Calculations with MACE-MPA-0+D3(BJ), carried out in MACE, provided the densities of the 11 crystals of space group Pmmm given in the table. Mean atomic masses were obtained from the chemical formulas rather than from the calculations.

```
crystal     density (g/cm³)  mean atomic mass (u)
CsRbO2                  4.2                    63
TaSbO5                  6.4                    55
SiGe3O8                 5.7                    31
SiGeSn2O8               6.1                    39
ScAl2InN4               5.4                    34
BaSrZrSnO6              6.1                    53
SiSn3O8                 6.3                    43
HfSi2GeO8               6.3                    36
SrCaTiSnO6              5.2                    39
BaZrHfPbO6              8.0                    71
Te3O4                   4.8                    64
```

For the crystals in the table, the density gives no clear indication of the mean atomic mass. A similar density does not imply a similar mean atomic mass, as the comparison of TaSbO5 (6.4 g/cm³, 55 u) with HfSi2GeO8 (6.3 g/cm³, 36 u) shows. The density ranges from 4.2 g/cm³ for CsRbO2 to 8.0 g/cm³ for BaZrHfPbO6.